# Density of states near the Fermi level and maximum shift of a host atom of point defects in crystals that contain nitrogen

This table covers 14 point defects in crystals that contain nitrogen. For each crystal it gives the density of states near the Fermi level and maximum shift of a host atom. The values come from calculations with PBEsol, run in Quantum ESPRESSO 7.5.

| crystal | crystal structure | defect | DOS within 0.4 eV of the Fermi level (states/eV per atom) | max. shift of a host atom (Å) |
|---|---|---|---|---|
| Nb2CN | P-3m1 | B interstitial, cell of 49 atoms | 0.359 | 0.399 |
| Zr2Hf2CN2 | R3m | Hf interstitial, cell of 29 atoms | 0.354 | 0.253 |
| Ti5C2N3 | R-3m | O interstitial, cell of 41 atoms | 0.321 | 0.211 |
| ZrHf5Al2N2 | Cm | Hf vacancy (site 2 of 5), cell of 29 atoms | 0.547 | 0.163 |
| TiVCN | P4/mmm | N vacancy, cell of 31 atoms | 0.529 | 0.131 |
| Sc3ZrN4 | Pm-3m | Zr vacancy, cell of 31 atoms | 0.065 | 0.123 |
| Zr2Hf2CN3 | P-3m1 | Zr vacancy, cell of 31 atoms | 0.255 | 0.109 |
| Ti5CN4 | C2/m | Ti vacancy (next to 2 C and 4 N), cell of 29 atoms | 0.292 | 0.097 |
| TiN | rock salt | N vacancy, cell of 31 atoms | 0.408 | 0.089 |
| Ti3CN2 | P-3m1 | C vacancy, cell of 47 atoms | 0.359 | 0.075 |
| TiNb2VN4 | P-3m1 | Nb-on-V antisite, cell of 32 atoms | 0.508 | 0.060 |
| ZrTi3N4 | Pm-3m | Zr-on-Ti antisite, cell of 32 atoms | 0.386 | 0.058 |
| Zr2Hf3N5 | C2/m | N vacancy (next to 2 Hf and 4 Zr), cell of 29 atoms | 0.330 | 0.057 |
| Nb6CN2 | P-3m1 | C vacancy, cell of 35 atoms | 0.522 | 0.029 |

The largest maximum shift of a host atom belongs to the B interstitial in Nb2CN. The smallest maximum shift of a host atom belongs to the C vacancy in Nb6CN2. In this table, the maximum shift of a host atom and the density of states near the Fermi level show no clear relation.